Calculated maximum atomic spin moments of crystals that contain gallium

Calculations with LDA in FLEUR supply the maximum atomic spin moments of the 11 crystals that contain gallium gathered in the following table. The structures used here had been relaxed beforehand with PBEsol. Unlike the other columns, the mean atomic mass comes from the formula, not from the calculations.

| crystal | max. spin moment of an atom (μB) | mean atomic mass (u) |
|---|---|---|
| Eu2Al3Ga (R-3m) | 6.7 | 75.8 |
| TiGa2 (P6/mmm) | 0.0 | 62.4 |
| MnGaNi2 (I4/mmm) | 2.9 | 60.5 |
| Mn3Ga2Co3 (P-4m2) | 2.3 | 60.1 |
| Mn3Ga (P-6m2) | 0.6 | 58.6 |
| Mn3Ga (I4/mmm) | 2.2 | 58.6 |
| Mn3Ga2Co6Si (P-3m1) | 2.6 | 57.2 |
| GdGaO3 (cubic perovskite) | 6.9 | 55.0 |
| GdGaO3 (R3c) | 6.9 | 55.0 |
| MnGa4FeO8 (F-43m) | 4.1 | 37.0 |
| TiGaO3 (R3c) | 0.7 | 33.1 |

No clear connection between the maximum atomic spin moment and the mean atomic mass appears in these data.